Chromium-doped crystals compared by substitution energy, distance to the site's neighbours and maximum atomic spin moment

Here are 10 chromium-doped crystals with their substitution energy, distance to the site's neighbours and maximum atomic spin moment, all calculated with r2SCAN+rVV10 in the unnamed code.

```
crystal   crystal structure                      defect  substitution energy (eV)  mean distance to neighbours (Å)  max. spin moment of an atom (μB)
Ta2O5                  Cmmm  Cr-doped, cell of 28 atoms                       5.0                           1.8778                              0.94
Hf3N4                 I-43d  Cr-doped, cell of 28 atoms                       4.4                           2.2894                              2.03
PbTiO3                 P4mm  Cr-doped, cell of 40 atoms                       4.2                           1.9006                              1.76
ZrSiO4             I4_1/amd  Cr-doped, cell of 48 atoms                       3.6                           1.7383                              1.55
MgO               rock salt  Cr-doped, cell of 54 atoms                       3.1                           2.1457                              3.31
Si                  diamond  Cr-doped, cell of 54 atoms                       2.5                           2.4048                              2.59
ZnS             zinc blende  Cr-doped, cell of 32 atoms                       1.3                           2.3748                              3.46
Sb2Te3                 R-3m  Cr-doped, cell of 35 atoms                      −0.6                           2.8111                              3.31
InGaZnO4                R3m  Cr-doped, cell of 28 atoms                      −1.0                           2.0397                              2.64
BiFeO3                  R3c  Cr-doped, cell of 40 atoms                      −1.2                           2.0847                              3.87
```

Cr-doped BiFeO3 has the largest maximum atomic spin moment in the table, 3.87 μB, and Cr-doped Ta2O5 the smallest, 0.94 μB. On the whole, the maximum atomic spin moment falls as the substitution energy rises: where the substitution energy is higher, the maximum atomic spin moment tends to be smaller. Cr-doped Hf3N4 and Cr-doped ZrSiO4 go against this: Cr-doped Hf3N4 has the higher substitution energy (4.4 eV against 3.6 eV), yet its maximum atomic spin moment is larger, 2.03 μB against 1.55 μB. The defects are neutral, and their energies refer to atoms exchanged with the pure elements.